The table below lists net spin moment per atom and density of states near the Fermi level for 10 films with (001) faces. All values were calculated with WC in FLEUR. We used structures previously relaxed at the PBE level.

<table>
<tr><th>crystal</th><th>crystal structure</th><th>film</th><th>net moment per atom (μB)</th><th>DOS within 0.2 eV of the Fermi level (states/eV per atom)</th></tr>
<tr><td>TbN(001)</td><td>rock salt</td><td>4.9 Å</td><td>3.0</td><td>4.24</td></tr>
<tr><td>Sc2TiN3(001)</td><td>–</td><td>14 Å, Ti at the surface</td><td>0.0</td><td>0.32</td></tr>
<tr><td>Co2Ni2AuPt(001)</td><td>–</td><td>13 Å, Au at the surface</td><td>0.9</td><td>1.31</td></tr>
<tr><td>MnNi2Mo(001)</td><td>–</td><td>11 Å, Mn at the surface</td><td>1.1</td><td>1.18</td></tr>
<tr><td>CoCu2(001)</td><td>–</td><td>11 Å, Co at the surface</td><td>0.6</td><td>0.93</td></tr>
<tr><td>AlCo2Ni2Pt(001)</td><td>–</td><td>13 Å, Al at the surface</td><td>0.7</td><td>1.16</td></tr>
<tr><td>Fe(001)</td><td>bcc</td><td>8.5 Å</td><td>2.6</td><td>1.26</td></tr>
<tr><td>Co(001)</td><td>fcc</td><td>3.5 Å</td><td>1.8</td><td>1.24</td></tr>
<tr><td>Sr2CrO4(001)</td><td>I4/mmm</td><td>19.1 Å</td><td>0.3</td><td>0.41</td></tr>
<tr><td>Fe2NiPt3(001)</td><td>P2/m</td><td>19.8 Å</td><td>1.3</td><td>1.04</td></tr>
</table>

The net spin moment per atom and the density of states near the Fermi level broadly rise together: where the net spin moment per atom is larger, the density of states near the Fermi level is mostly higher. An exception appears for Co(001) and Co2Ni2AuPt(001), where Co(001) has the larger net spin moment per atom (1.8 μB against 0.9 μB) but a lower density of states near the Fermi level (1.24 states/eV per atom against 1.31 states/eV per atom).